The table lists the ionisation energy, electron affinity and minimum direct gap of 8 films that contain tantalum, as calculated with PBEsol in SIESTA. Structural relaxation was carried out in advance with PBE.

```
crystal           crystal structure    film  ionisation energy (eV)  electron affinity (eV)  minimum direct gap (eV)
YTaO4(010)                     P2/c   5.5 Å                    7.49                   2.930                     4.56
LiTaO3(0001)                    R-3   9.7 Å                    6.78                   2.327                     4.46
ScTaO4(001)                    P2/c   5.2 Å                    6.64                   3.757                     2.88
Ba2LaTaO6(010)                 C2/m  12.3 Å                    4.62                   1.851                     2.77
Li2TaNbO6(11-20)                R-3   7.8 Å                    6.80                   4.204                     2.62
TaNbO5(100)                  Pmn2_1   5.8 Å                    6.03                   3.898                     2.36
Sc2TaNbO8(010)                 Cmmm  10.4 Å                    6.98                   5.137                     1.84
Ta2O5(010)                     Pmmn  19.7 Å                    5.51                   4.646                     1.80
```

Where the electron affinity is larger, the minimum direct gap is, as a rule, smaller. Against this trend, the minimum direct gap of YTaO4(010) (4.56 eV) is larger than that of Ba2LaTaO6(010) (2.77 eV), even though the electron affinity of YTaO4(010) (2.930 eV) is larger than that of Ba2LaTaO6(010) (1.851 eV).

The largest electron affinity in the table is found for Sc2TaNbO8(010) (5.137 eV), the smallest for Ba2LaTaO6(010) (1.851 eV). When the 3 crystals that contain niobium are taken separately, their mean electron affinity is 4.413 eV, against 3.102 eV for all others.